Table of formation energy and mean nearest-neighbour distance for crystals that contain lithium

Listed here are 7 crystals that contain lithium with their formation energy and mean nearest-neighbour distance. These are calculated values, obtained with PBE in VASP 6.6.1, not measurements. The mean atomic mass is given from the formula of each crystal. No calculation of the structure enters it.

| crystal | structure | formation energy (eV/atom) | mean nearest-neighbour distance (Å) | mean atomic mass (u) |
|---|---|---|---|---|
| Li2Cu | R3m | 0.02 | 2.663 | 25.81 |
| LiYZn6P5 | I4mm | −0.28 | 2.533 | 49.46 |
| Li7Sn2 | Cmmm | −0.38 | 2.740 | 31.78 |
| Li2Al4NiPt | R-3m | −0.65 | 2.551 | 46.95 |
| LiCo6P4 | P-6m2 | −0.66 | 2.259 | 44.04 |
| LiYTe2 | R3m | −1.05 | 2.862 | 87.76 |
| Li4AgBr5 | R-3m | −1.36 | 2.782 | 53.52 |

The highest formation energy in the table belongs to Li2Cu (0.02 eV/atom). The lowest formation energy belongs to Li4AgBr5 (−1.36 eV/atom). Broadly, the mean atomic mass moves against the formation energy: a higher formation energy mostly goes with a lower mean atomic mass. One exception is LiYZn6P5. Its formation energy is higher than that of LiCo6P4 (−0.28 eV/atom against −0.66 eV/atom), yet its mean atomic mass is higher (49.46 u against 44.04 u).